### Table of Debye temperature, Young's modulus and Poisson's ratio for a set of crystals that contain niobium

This table brings together the Debye temperature, Young's modulus and Poisson's ratio of 18 crystals that contain niobium. The numbers come from calculations with PET-OMAD-S in UPET 0.3.1.

| crystal | elastic Debye temperature (K) | Young's modulus (GPa) | Poisson's ratio |
|---|---|---|---|
| Nb2MoB6 (R-3m) | 784.8 | 427 | 0.2221 |
| TaNbVN3 (P3m1) | 692.7 | 511 | 0.2253 |
| TaNbVN3 (Amm2) | 687.1 | 503 | 0.2266 |
| NbN (I4_1md) | 705.7 | 457 | 0.2411 |
| Hf2Ta2NbC5 (Imm2) | 527.2 | 408 | 0.2471 |
| Ti4Ta2NbMoC8 (Pm) | 659.1 | 397 | 0.2490 |
| TaNb2V3N6 (Amm2) | 709.1 | 456 | 0.2538 |
| TaNbWMoAs8 (Cm) | 376.4 | 201 | 0.2582 |
| NbVO5 (Cc) | 522.2 | 149 | 0.2636 |
| Zr3Nb2N5 (R-3m) | 597.0 | 327 | 0.2892 |
| YNbO4 (C2/c) | 491.6 | 169 | 0.3117 |
| Ti4NbW2MoSi8 (Amm2) | 435.6 | 186 | 0.3185 |
| TiNbRu6 (P4/mmm) | 427.2 | 279 | 0.3239 |
| NbWMo2 (Heusler) | 361.7 | 242 | 0.3344 |
| Ta4Nb2AsPC4 (Cm) | 363.9 | 195 | 0.3471 |
| HfNbSiC (R3m) | 347.6 | 154 | 0.3475 |
| Nb5Pt3Si8 (Pm) | 344.7 | 154 | 0.3542 |
| Nb2Cd3SbP3 (R3m) | 231.9 | 63 | 0.3851 |

The Poisson's ratio and the Young's modulus pull in opposite directions. A higher Poisson's ratio usually means a lower Young's modulus. An exception to this trend shows up with NbWMo2 and NbVO5. Although NbWMo2 has the higher Poisson's ratio of the two (0.3344 against 0.2636), its Young's modulus is higher, at 242 GPa against 149 GPa. TaNb2V3N6 and TaNbWMoAs8 have nearly the same Poisson's ratio (0.2538 and 0.2582), but their values of Young's modulus differ clearly: 456 GPa against 201 GPa.